### Calculated mean nearest-neighbour distance and surface energy of films that contain carbon

The table lists the mean nearest-neighbour distance and surface energy of 13 films that contain carbon, calculated with PET-OMAD-S in UPET.

<table>
<tr><th>crystal</th><th>crystal structure</th><th>film</th><th>mean nearest-neighbour distance (Å)</th><th>surface energy (J/m²)</th></tr>
<tr><td>Li2CN2(100)</td><td>I4/mmm</td><td>3.7 Å</td><td>1.528</td><td>0.374</td></tr>
<tr><td>Si3GeSnC3(11-20)</td><td>P3m1</td><td>8.5 Å</td><td>1.951</td><td>1.025</td></tr>
<tr><td>Ta2CN(11-20)</td><td>P3m1</td><td>6.5 Å</td><td>1.991</td><td>1.843</td></tr>
<tr><td>WC(001)</td><td>Cmcm</td><td>7.4 Å</td><td>2.031</td><td>3.385</td></tr>
<tr><td>TiTaC2(10-10)</td><td>R-3m</td><td>4.5 Å</td><td>2.038</td><td>4.329</td></tr>
<tr><td>ZrTiC(11-20)</td><td>R3m</td><td>6.4 Å</td><td>2.077</td><td>2.462</td></tr>
<tr><td>YTaC2(10-10)</td><td>R-3m</td><td>5.6 Å</td><td>2.110</td><td>3.010</td></tr>
<tr><td>Nb2CN(010)</td><td>Pmmn</td><td>4.4 Å</td><td>2.125</td><td>1.393</td></tr>
<tr><td>Hf4CN2(100)</td><td>I-4m2</td><td>9.0 Å</td><td>2.191</td><td>1.621</td></tr>
<tr><td>Zr5CN4(100)</td><td>C2/m</td><td>14.0 Å</td><td>2.199</td><td>2.863</td></tr>
<tr><td>ZrHfC2(100)</td><td>P4/nmm</td><td>8.2 Å</td><td>2.227</td><td>3.571</td></tr>
<tr><td>Ti2InC(11-20)</td><td>P6_3/mmc</td><td>7.8 Å</td><td>2.269</td><td>2.346</td></tr>
<tr><td>Ba2Ag2CS(11-20)</td><td>P-6m2</td><td>6.4 Å</td><td>2.569</td><td>0.515</td></tr>
</table>

No clear link between surface energy and mean nearest-neighbour distance appears here. The highest surface energy in the table belongs to TiTaC2(10-10) (4.329 J/m²), the lowest to Li2CN2(100) (0.374 J/m²).